The table lists the band gaps of 14 crystals that contain selenium, calculated with r2SCAN in VASP. Before these calculations, the structures were relaxed with a different method, PBE. The column for mean atomic mass follows from the formula of each crystal and does not depend on the calculations.

| crystal | mean atomic mass (u) | band gap (eV) |
|---|---|---|
| WSe3 (P4/nmm) | 105 | 0.000 |
| Ag2As2TeSe2S3 (Cm) | 75 | 0.000 |
| CoSe2 (Pnnm) | 72 | 0.000 |
| SrFeSe2N (P4/mmm) | 63 | 0.000 |
| InBiSb2Te4Se2 (Pm) | 124 | 0.275 |
| Ge2Pb2Te2SeS (Pmm2) | 116 | 0.452 |
| Cd5Te2Se2S (R3m) | 101 | 0.471 |
| SnPb4Te2Se3 (Cm) | 144 | 0.649 |
| Zn3TeSeS (P3m1) | 72 | 0.812 |
| Cs5AgSe3 (P-62m) | 112 | 1.209 |
| Zn4CdSe5 (R3m) | 77 | 1.292 |
| LuAlSe3 (C2/m) | 88 | 1.625 |
| NbTl3Se4 (I-43m) | 128 | 2.367 |
| MgSeO4 (Cmcm) | 28 | 3.550 |

For these crystals, knowing the mean atomic mass says little about the band gap.